For 9 crystals that contain zirconium I calculated the formation energies with PBE, running the calculations in Quantum ESPRESSO 7.5. The results are in the table that follows. The mean atomic mass is given by the formula and does not depend on the calculations.

| crystal | structure | formation energy (eV/atom) | mean atomic mass (u) |
|---|---|---|---|
| ZrHfGe2O8 | Pm | -2.46 | 45 |
| Zr2HfSe6 | Immm | -1.00 | 93 |
| ZrHfNbN3 | P-3m1 | -1.50 | 67 |
| Ca4Zr4S7O5 | P1 | -2.32 | 41 |
| ZrNbC2 | P4/mmm | -0.76 | 52 |
| ZrHf2Pb3O9 | Pm | -2.53 | 81 |
| Zr3VB4 | Pm | -0.66 | 46 |
| Zr2HfN3 | C2/m | -1.76 | 67 |
| Zr2Pb2P3Cl3 | P-6m2 | -0.66 | 80 |

The mean atomic mass and the formation energy do not appear to be related in any clear way here.